### Lattice parameter a and elastic constant C44 across crystals with the rock-salt structure

This table covers 12 crystals with the rock-salt structure and gives lattice parameter a and elastic constant C44 for each. The values come from MACE-MPA-0 calculations run in MACE 0.3.16.

\begin{tabular}{lrr}
\hline
crystal & a (Å) & C44 (GPa) \\
\hline
InTe & 6.296 & 11.19 \\
YSb & 6.219 & 24.39 \\
EuSe & 6.122 & 21.89 \\
InSe & 5.961 & 11.70 \\
AlTe & 5.878 & 16.56 \\
MgSe & 5.500 & 43.50 \\
MgS & 5.215 & 54.36 \\
PaN & 4.958 & 64.33 \\
CaO & 4.832 & 78.37 \\
MgO & 4.257 & 135.87 \\
CuO & 4.227 & 48.45 \\
VN & 4.070 & 66.57 \\
\hline
\end{tabular}

Sort the rows by lattice parameter a, and the elastic constant C44 mostly falls. YSb breaks the tendency. With 6.219 Å, its lattice parameter a is larger than the 5.961 Å of InSe. Its elastic constant C44 of 24.39 GPa is higher than the 11.70 GPa of InSe. A further exception: PaN has a larger lattice parameter a than CuO (4.958 Å vs. 4.227 Å), but its elastic constant C44 is higher (64.33 GPa vs. 48.45 GPa).